For this exercise we took 13 point defects in crystals that contain titanium and calculated their density of states near the Fermi level and change in volume per atom with r2SCAN, using the unnamed code. The results are in the table.

\begin{tabular}{lrrrr}
\hline
crystal & crystal structure & defect & DOS within 0.4 eV of the Fermi level (states/eV per atom) & change in volume (\%) \\
\hline
Ti & hcp & Ni-doped, cell of 36 atoms & 1.16 & -1.4 \\
TiAl4Mo & Amm2 & Zn-doped, cell of 36 atoms & 0.55 & -0.2 \\
Ti2Si3Ge & C2 & Ga-doped, cell of 36 atoms & 0.36 & 0.1 \\
HfTiSi4 & Amm2 & Zr-doped, cell of 54 atoms & 0.24 & 0.2 \\
TiC & rock salt & F-doped, cell of 54 atoms & 0.18 & 0.5 \\
Ti4AlRu5 & P4/mmm & 5\% Hf & 0.26 & 0.7 \\
Ti3TaSi4 & Pmmm & Zr-doped, cell of 32 atoms & 0.55 & 1.0 \\
TiIrO4 & Cmmm & F-doped, cell of 24 atoms & 0.31 & 1.1 \\
Ti6SiGe2 & P-62m & Sb-doped, cell of 54 atoms & 0.63 & 1.2 \\
TiAg & P4/nmm & Zr-doped, cell of 32 atoms & 0.52 & 1.2 \\
TiAl4W & Amm2 & 25\% Hf & 0.50 & 1.5 \\
TiWC2 & R-3m & Cl-doped, cell of 52 atoms & 0.29 & 2.7 \\
Ti7C3N4 & R3m & 25\% S & 0.36 & 7.8 \\
\hline
\end{tabular}

We looked for a trend between the density of states near the Fermi level and the change in volume per atom and did not find one in this table. The 3 crystals that contain carbon had a mean change in volume per atom of 3.7 %. For the other crystals the mean was 0.5 %. The largest change in volume per atom in the table belonged to Ti7C3N4 with 25% S, with 7.8 %, and the smallest to Ni-doped Ti, with -1.4 %.